Elastic constant C33, elastic constant C12, volume per atom and elastic constant C11 of crystals that contain gallium

Each row of the table is one of 15 crystals that contain gallium. The columns give the elastic constant C33, elastic constant C12, volume per atom and elastic constant C11. These are results of PET-OMAD-S calculations in UPET.

| crystal | structure | C33 (GPa) | C12 (GPa) | volume per atom (Å³) | C11 (GPa) |
|---|---|---|---|---|---|
| Ga2InBi2Sb | P3m1 | 74.6 | 28.49 | 32.63 | 68.7 |
| Al2Ga2InSb5 | R3m | 92.7 | 30.59 | 29.94 | 86.6 |
| Al2Ga3Sb3P2 | R3m | 116.9 | 40.52 | 24.99 | 104.4 |
| Ga5In2As7 | R3m | 119.4 | 38.43 | 24.31 | 106.3 |
| GaAgSe2 | I-42d | 65.5 | 52.82 | 24.31 | 73.4 |
| GaAl3As4 | I-42m | 98.9 | 49.98 | 22.87 | 98.8 |
| AlGa2In3P6 | P31m | 148.7 | 51.15 | 22.78 | 116.7 |
| AlGa2As2P | P3m1 | 135.5 | 44.36 | 21.90 | 127.9 |
| GaP | wurtzite | 165.2 | 53.40 | 20.10 | 141.3 |
| Ga3B2Sb2P3 | R3m | 184.2 | 56.65 | 19.16 | 133.1 |
| Li2Ga5 | P4/mbm | 81.3 | 39.63 | 16.08 | 80.7 |
| Y3GaN4 | P-4m2 | 117.8 | 89.69 | 16.00 | 183.2 |
| Ga3In5N8 | P-4 | 190.5 | 120.28 | 13.84 | 199.3 |
| AlGa2In2N5 | I-4m2 | 220.5 | 63.42 | 12.72 | 287.1 |
| GaB3As2N2 | P3m1 | 453.4 | 177.43 | 11.15 | 236.1 |

The largest volume per atom in the table belongs to Ga2InBi2Sb, at 32.63 Å³. The smallest belongs to GaB3As2N2, at 11.15 Å³. Compare the elastic constant C12 with the volume per atom. Where the elastic constant C12 is higher, the volume per atom tends to be smaller.

Compare GaAgSe2 with Li2Ga5. GaAgSe2 has an elastic constant C12 of 52.82 GPa, Li2Ga5 one of 39.63 GPa. Still, GaAgSe2 has a larger volume per atom, with 24.31 Å³ against 16.08 Å³. 4 crystals in the table contain nitrogen. Their mean volume per atom is 13.43 Å³. The mean for the others is 23.55 Å³.